**Computed distance to the site's neighbours, change in volume per atom and maximum gap near the Fermi level across zinc-doped crystals**

For 17 zinc-doped crystals, the table gives distance to the site's neighbours, change in volume per atom and maximum gap near the Fermi level. The values come from PBE calculations that I run in VASP 6.6.1.

| crystal | crystal structure | defect | mean distance to neighbours (Å) | change in volume (%) | max. gap near the Fermi level (eV) |
|---|---|---|---|---|---|
| AlBO3 | R-3c | Zn-doped, cell of 40 atoms | 1.798 | 3.047 | 5.2 |
| LiAgF2 | I-42d | Zn-doped, cell of 32 atoms | 1.955 | 2.956 | 1.3 |
| Al2SiO5 | Pnnm | Zn-doped, cell of 32 atoms | 1.966 | 1.909 | 4.4 |
| AlGaAg2O4 | P-3m1 | Zn-doped, cell of 32 atoms | 2.083 | 1.505 | 0.8 |
| Sc2AlInN4 | C2/m | Zn-doped, cell of 32 atoms | 2.290 | 1.192 | 1.7 |
| GaInCu2O4 | P-3m1 | Zn-doped, cell of 32 atoms | 2.174 | 0.926 | 0.5 |
| Mg4GeSnO8 | P3m1 | Zn-doped, cell of 28 atoms | 2.259 | 0.361 | 2.2 |
| Sc3AlGa2N6 | P3m1 | Zn-doped, cell of 36 atoms | 2.076 | 0.249 | 2.3 |
| AlP | zinc blende | Zn-doped, cell of 54 atoms | 2.388 | −0.040 | 1.5 |
| Al3GaIn2N6 | P3m1 | Zn-doped, cell of 48 atoms | 2.054 | −0.061 | 1.1 |
| GaP | wurtzite | Zn-doped, +0.75% biaxial strain in the (0001) plane, cell of 36 atoms | 2.382 | −0.063 | 1.1 |
| ScGaN2 | R-3m | Zn-doped, +1% biaxial strain in the (0001) plane, cell of 28 atoms | 2.252 | −0.084 | 1.6 |
| GaAl3As4 | P-4m2 | Zn-doped, cell of 32 atoms | 2.480 | −0.129 | 1.3 |
| Cu2S3O12 | R-3 | Zn-doped, cell of 34 atoms | 2.104 | −1.083 | 4.9 |
| DyBi2ClO4 | P4/mmm | Zn-doped, cell of 32 atoms | 2.036 | −1.809 | 0.2 |
| Ag3BO3 | R-3c | Zn-doped, cell of 28 atoms | 1.915 | −1.847 | 0.5 |
| NaLiNb2O6 | R3 | Zn-doped, cell of 40 atoms | 2.229 | −2.099 | 2.8 |

Zn-doped DyBi2ClO4 has the smallest maximum gap near the Fermi level, 0.2 eV, and Zn-doped AlBO3 the largest, 5.2 eV. Here the maximum gap near the Fermi level and the change in volume per atom seem unrelated, at least in any way the table makes clear.